## Minimum direct gap, density and volume per atom for a set of crystals of space group P-6m2 that contain phosphorus

Table contents: minimum direct gap, density and volume per atom of 7 crystals of space group P-6m2 that contain phosphorus, from PBE+D3(BJ) calculations performed with Quantum ESPRESSO 7.5. Mean atomic masses are derived from the formulae and do not result from the calculations.

```
crystal      mean atomic mass (u)  minimum direct gap (eV)  density (g/cm³)  volume per atom (Å³)
Ga6PN5                       43.3                      0.3            4.276                 16.81
Sr3BiP                      100.6                      0.2            3.998                 41.77
Ca3BiP                       72.0                      0.2            3.393                 35.26
AlGa3B4P4N4                  28.7                      0.5            3.260                 14.62
B4PN3                        14.5                      0.3            2.252                 10.71
Al6PN5                       21.9                      1.5            2.210                 16.46
AlB5P6                       22.2                      0.7            2.188                 16.88
```

The largest volume per atom is found for Sr3BiP, the smallest volume per atom for B4PN3. The data show a general trend of volume per atom rising with mean atomic mass. Compared with AlB5P6, Ga6PN5 has a higher mean atomic mass (43.3 u against 22.2 u), while its volume per atom is smaller (16.81 Å³ against 16.88 Å³). Mean volume per atom: 14.65 Å³ for the 4 crystals that contain nitrogen, 31.30 Å³ for the rest.